**Crystals with the half-Heusler structure that contain antimony: Young's modulus, lattice parameter a and elastic constant C11 from calculation**

The table below lists the Young's modulus, lattice parameter a and elastic constant C11 of 9 crystals with the half-Heusler structure that contain antimony, all calculated with SevenNet-l3i5 in SevenNet.

| crystal | Young's modulus (GPa) | a (Å) | C11 (GPa) |
|---|---|---|---|
| NbFeSb | 170.8 | 5.969 | 283 |
| MnPtSb | 59.7 | 6.233 | 125 |
| VFeSb | 86.0 | 5.787 | 308 |
| CuPtSb | 11.7 | 6.113 | 128 |
| ScPtSb | 95.4 | 6.394 | 145 |
| VNiSb | 114.2 | 5.902 | 199 |
| MgPtSb | 76.8 | 6.358 | 117 |
| TaFeSb | 158.9 | 5.957 | 276 |
| YPtSb | 100.0 | 6.625 | 147 |

In most cases, a larger lattice parameter a goes together with a lower elastic constant C11. This does not hold for YPtSb compared with MnPtSb. With a larger lattice parameter a, 6.625 Å versus 6.233 Å, YPtSb nonetheless has a higher elastic constant C11, 147 GPa versus 125 GPa.

Along the series VFeSb 5.787 Å, NbFeSb 5.969 Å, TaFeSb 5.957 Å, where one element moves down its group, the lattice parameter a does not change in one direction throughout. The smallest lattice parameter a is found for VFeSb (5.787 Å), the largest lattice parameter a for YPtSb (6.625 Å).